The table below lists the density and maximum zone-centre phonon frequency without LO shift of 12 crystals of three elements, calculated with PET-OMAD-S in UPET 0.3.1.

```json
[
  {"crystal": "CdAgSb", "structure": "half-Heusler", "density (g/cm³)": 8.082, "max. phonon at Γ, no LO shift (cm⁻¹)": 128.89},
  {"crystal": "Li2BrCl", "structure": "P4/mmm", "density (g/cm³)": 2.965, "max. phonon at Γ, no LO shift (cm⁻¹)": 275.56},
  {"crystal": "Al2AsP", "structure": "R-3m", "density (g/cm³)": 3.914, "max. phonon at Γ, no LO shift (cm⁻¹)": 321.91},
  {"crystal": "Li3MgIn4", "structure": "P-4m2", "density (g/cm³)": 5.014, "max. phonon at Γ, no LO shift (cm⁻¹)": 315.66},
  {"crystal": "In8As7P", "structure": "Pm", "density (g/cm³)": 5.484, "max. phonon at Γ, no LO shift (cm⁻¹)": 304.15},
  {"crystal": "Si3Ge3Sn2", "structure": "P3m1", "density (g/cm³)": 4.611, "max. phonon at Γ, no LO shift (cm⁻¹)": 428.64},
  {"crystal": "AlAgS2", "structure": "I-42d", "density (g/cm³)": 3.992, "max. phonon at Γ, no LO shift (cm⁻¹)": 432.46},
  {"crystal": "Ta4WC5", "structure": "I4/m", "density (g/cm³)": 14.871, "max. phonon at Γ, no LO shift (cm⁻¹)": 665.59},
  {"crystal": "GaIn2As3", "structure": "Imm2", "density (g/cm³)": 5.513, "max. phonon at Γ, no LO shift (cm⁻¹)": 243.47},
  {"crystal": "NaSrHg2", "structure": "Heusler", "density (g/cm³)": 7.746, "max. phonon at Γ, no LO shift (cm⁻¹)": 147.77},
  {"crystal": "TaVSi", "structure": "P4/nmm", "density (g/cm³)": 9.450, "max. phonon at Γ, no LO shift (cm⁻¹)": 410.24},
  {"crystal": "AlCuPt2", "structure": "P4/mmm", "density (g/cm³)": 14.677, "max. phonon at Γ, no LO shift (cm⁻¹)": 259.66}
]
```

Knowing the density of a crystal in this table tells us little about its maximum zone-centre phonon frequency without LO shift. Ta4WC5 and AlCuPt2 have nearly the same density (14.871 g/cm³ and 14.677 g/cm³), but clearly different values of maximum zone-centre phonon frequency without LO shift: 665.59 cm⁻¹ and 259.66 cm⁻¹.